Mean nearest-neighbour distance and density in crystals that contain cadmium

For 13 crystals that contain cadmium, we calculated the mean nearest-neighbour distance and density with PBE, using GPAW 26.7.0. The results are collected in the table that follows. Unlike the other columns, the mean atomic mass requires no calculation of the crystal. The formula alone fixes it.

| crystal | mean nearest-neighbour distance (Å) | mean atomic mass (u) | density (g/cm³) |
|---|---|---|---|
| MgCd2S3 (I-4m2) | 2.51 | 57.55 | 3.8 |
| NbAlCd2S6 (R3) | 2.41 | 53.71 | 4.1 |
| In2CdS4 (spinel) | 2.59 | 67.18 | 4.7 |
| ZnCdH4 (Cmmm) | 1.87 | 30.30 | 4.9 |
| MnCdTe2 (I-42d) | 2.77 | 105.64 | 5.2 |
| Zn2CdTe2Se (P3m1) | 2.61 | 96.22 | 5.4 |
| Zn3CdTe4 (P-43m) | 2.70 | 102.37 | 5.5 |
| Ga2CdSe4 (spinel) | 2.64 | 81.11 | 5.5 |
| Cd3Se2S (Immm) | 2.79 | 87.87 | 6.5 |
| HgCdSe2 (P-4m2) | 2.69 | 117.74 | 6.5 |
| CdPbSeS (P4/mmm) | 2.89 | 107.66 | 7.0 |
| Zn3Cd (Pmm2) | 2.75 | 77.14 | 7.5 |
| CdCu (CsCl type) | 2.77 | 87.98 | 9.0 |

There is a general tendency in the table for a higher density to go along with a larger mean nearest-neighbour distance. One exception is HgCdSe2. Its density of 6.5 g/cm³ is higher than the 5.2 g/cm³ of MnCdTe2, but its mean nearest-neighbour distance, at 2.69 Å, is smaller than that of MnCdTe2, at 2.77 Å.